## Calculated density of states near the Fermi level, maximum atomic spin moment and degree of spin polarisation near the Fermi level of crystals of two elements

For 8 crystals of two elements, I calculated the density of states near the Fermi level, maximum atomic spin moment and degree of spin polarisation near the Fermi level with r2SCAN+D3(BJ) as implemented in VASP. The results are collected in the following table.

```
crystal  structure  DOS within 0.2 eV of the Fermi level (states/eV per atom)  max. spin moment of an atom (μB)  degree of spin polarisation (%)
VS2       P6_3/mmc                                                       0.16                              1.01                             55.3
VTe2      P6_3/mmc                                                       0.17                              1.23                             61.4
CuF         I4/mmm                                                       0.45                              0.07                             62.0
GdP      rock salt                                                       0.06                              6.79                             69.0
GdAs     rock salt                                                       0.06                              6.79                             71.9
VTe2     CdI2 type                                                       0.74                              1.61                             74.1
CoO2     CdI2 type                                                       0.67                              0.70                             94.7
GdN      rock salt                                                       0.03                              6.79                             99.9
```

As a rule, though with some exceptions, I find a lower density of states near the Fermi level for crystals whose maximum atomic spin moment is larger. For VTe2 (CdI2 type) and VS2, the trend is reversed: VTe2 (CdI2 type) has the larger maximum atomic spin moment of the two (1.61 μB and 1.01 μB), but the density of states near the Fermi level of VTe2 (CdI2 type) (0.74 states/eV per atom) is higher than that of VS2 (0.16 states/eV per atom). Averaged over the 3 crystals that contain gadolinium, the maximum atomic spin moment is 6.79 μB. For the remaining crystals, the mean is 0.92 μB.